This table gives calculated values of the minimum direct gap, volume per atom and density for 9 crystals that contain oxygen. All calculations were carried out with PBEsol in the unnamed code.

```
crystal	structure	minimum direct gap (eV)	volume per atom (Å³)	density (g/cm³)
K2NiO2	I4/mmm	0.8	19.4	2.9
BiVO4	I4_1/a	2.2	12.6	7.1
RhAgO2	R-3m	0.7	12.5	8.1
MgO	P4_2/mnm	3.4	12.4	2.7
Ta3O7F	Cmmm	2.9	12.0	8.5
CrAuO2	R-3m	1.1	11.8	9.9
AlBiO3	R3c	2.9	11.0	8.6
AlBO3	R-3c	5.9	7.9	3.6
B2O3	Cmc2_1	8.7	7.5	3.1
```

As the minimum direct gap becomes larger, the volume per atom mostly becomes smaller, with some exceptions. The trend does not hold everywhere. Compare MgO and CrAuO2, with a minimum direct gap of 3.4 eV and 1.1 eV respectively. Although MgO has the larger minimum direct gap, its volume per atom of 12.4 Å³ is larger than the 11.8 Å³ found for CrAuO2. At the top of the range for minimum direct gap is B2O3, with 8.7 eV. At the bottom is RhAgO2, with 0.7 eV.